# Computed substitution energy, change in volume per atom, density of states near the Fermi level and distance to the site's neighbours for antimony-doped crystals

What follows is a set of 7 antimony-doped crystals, with the substitution energy, change in volume per atom, density of states near the Fermi level and distance to the site's neighbours of each worked out by calculation with r2SCAN in the unnamed code.

```
crystal     crystal structure                      defect  substitution energy (eV)  change in volume (%)  DOS within 0.4 eV of the Fermi level (states/eV per atom)  mean distance to neighbours (Å)
Si4Ge3SnC2                 Cm  Sb-doped, cell of 30 atoms                     1.002                 1.810                                                      0.084                           2.5500
Si3Ge2SnC2               P3m1  Sb-doped, cell of 32 atoms                     1.446                 0.670                                                      0.141                           2.2165
SiSn                       Cm  Sb-doped, cell of 32 atoms                     0.428                 0.125                                                      0.177                           2.6953
Pt2SiGe                    Pm  Sb-doped, cell of 32 atoms                     0.942                 1.872                                                      0.279                           2.7809
Hf3Si2                 P4/mbm  Sb-doped, cell of 30 atoms                     1.078                 1.849                                                      0.595                           2.8384
Ti6SiGe2                P-62m  Sb-doped, cell of 54 atoms                     1.386                 1.181                                                      0.632                           2.6898
Nb3Si                   Pm-3n  Sb-doped, cell of 32 atoms                     0.319                 1.492                                                      0.991                           2.9371
```

- On the whole, crystals with a higher density of states near the Fermi level also have a larger distance to the site's neighbours, though the rule is not strict.
- The comparison of Sb-doped Ti6SiGe2 with Sb-doped Pt2SiGe goes against the trend. With 0.632 states/eV per atom to 0.279 states/eV per atom, Sb-doped Ti6SiGe2 has the higher density of states near the Fermi level, but with 2.6898 Å to 2.7809 Å, its distance to the site's neighbours is the smaller of the two.
- A mean distance to the site's neighbours of 2.4873 Å for the 3 crystals that contain tin compares with 2.8115 Å for all the others.
- No crystal in the table has a distance to the site's neighbours above that of Sb-doped Nb3Si, which comes to 2.9371 Å, and none falls below that of Sb-doped Si3Ge2SnC2, at 2.2165 Å.

Energies are quoted for neutral defects, with the pure elements serving as the source and sink of atoms.